The table we put together listed the distance to the site's neighbours and density of states near the Fermi level of 10 point defects in crystals that contain hafnium, all calculated with r2SCAN+D3(BJ) in the unnamed code.

```
crystal        crystal structure                      defect  mean distance to neighbours (Å)  DOS within 0.4 eV of the Fermi level (states/eV per atom)
ZrHfTe2Se2                  P3m1                      25% Bi                            3.150                                                      0.233
Hf3W3Sb2                     R32                      25% Ge                            2.878                                                      0.538
HfTe2                  CdI2 type  Nb-doped, cell of 27 atoms                            2.836                                                      0.299
Zr2HfTe2Se2S2                 C2  Ta-doped, cell of 27 atoms                            2.632                                                      0.250
HfNbSnS6                    P3m1  Ta-doped, cell of 36 atoms                            2.471                                                      0.304
HfC                    rock salt  Si-doped, cell of 54 atoms                            2.466                                                      0.127
Hf2TaSnS8                   P3m1  Ti-doped, cell of 48 atoms                            2.450                                                      0.212
HfTiN2                        C2                    11.1% Bi                            2.330                                                      0.398
Hf2Ti3CN4                   R-3m                       25% B                            2.281                                                      0.340
HfTi4N5                     R-3m   O-doped, cell of 40 atoms                            2.241                                                      0.380
```

Hf3W3Sb2 with 25% Ge stood out with the highest density of states near the Fermi level of the set, 0.538 states/eV per atom, and Si-doped HfC with the lowest density of states near the Fermi level, 0.127 states/eV per atom. Knowing the distance to the site's neighbours of a crystal in this set told us little about its density of states near the Fermi level. Ta-doped HfNbSnS6 and Si-doped HfC had nearly the same distance to the site's neighbours, 2.471 Å and 2.466 Å, but clearly different densities of states near the Fermi level, 0.304 states/eV per atom and 0.127 states/eV per atom.